Computed work function and mean nearest-neighbour distance for films that contain ruthenium

Using Quantum ESPRESSO, PBEsol calculations were carried out for 10 films that contain ruthenium. The table holds their calculated work function and mean nearest-neighbour distance.

```json
[
  {"crystal": "NbRuO4(100)", "crystal structure": "Cmmm", "film": "6.5 Å", "work function (eV)": 5.1, "mean nearest-neighbour distance (Å)": 1.9136},
  {"crystal": "Nb2RuWN3(100)", "crystal structure": "Imm2", "film": "6.3 Å", "work function (eV)": 3.8, "mean nearest-neighbour distance (Å)": 2.0636},
  {"crystal": "RuGe(001)", "crystal structure": "P2_13", "film": "4.8 Å", "work function (eV)": 4.8, "mean nearest-neighbour distance (Å)": 2.3909},
  {"crystal": "RuSi(001)", "crystal structure": "P2_13", "film": "9.4 Å", "work function (eV)": 4.7, "mean nearest-neighbour distance (Å)": 2.3984},
  {"crystal": "GaRu3(100)", "crystal structure": "I4/mmm", "film": "3.7 Å", "work function (eV)": 4.8, "mean nearest-neighbour distance (Å)": 2.4910},
  {"crystal": "Al3Ru2(001)", "crystal structure": "–", "film": "7 Å, Al at the surface", "work function (eV)": 3.4, "mean nearest-neighbour distance (Å)": 2.5147},
  {"crystal": "Al2Ru(110)", "crystal structure": "I4/mmm", "film": "4.4 Å", "work function (eV)": 4.6, "mean nearest-neighbour distance (Å)": 2.5559},
  {"crystal": "AlRu(110)", "crystal structure": "CsCl type", "film": "4.2 Å", "work function (eV)": 4.8, "mean nearest-neighbour distance (Å)": 2.5614},
  {"crystal": "IrRu(11-20)", "crystal structure": "WC type", "film": "6.8 Å", "work function (eV)": 4.7, "mean nearest-neighbour distance (Å)": 2.5761},
  {"crystal": "TiTaRu2(110)", "crystal structure": "–", "film": "9 Å, Ta at the surface", "work function (eV)": 4.8, "mean nearest-neighbour distance (Å)": 2.5904}
]
```

The mean nearest-neighbour distance and the work function showed no evident connection across these crystals. NbRuO4(100) had the largest work function, at 5.1 eV, and Al3Ru2(001) the smallest, at 3.4 eV.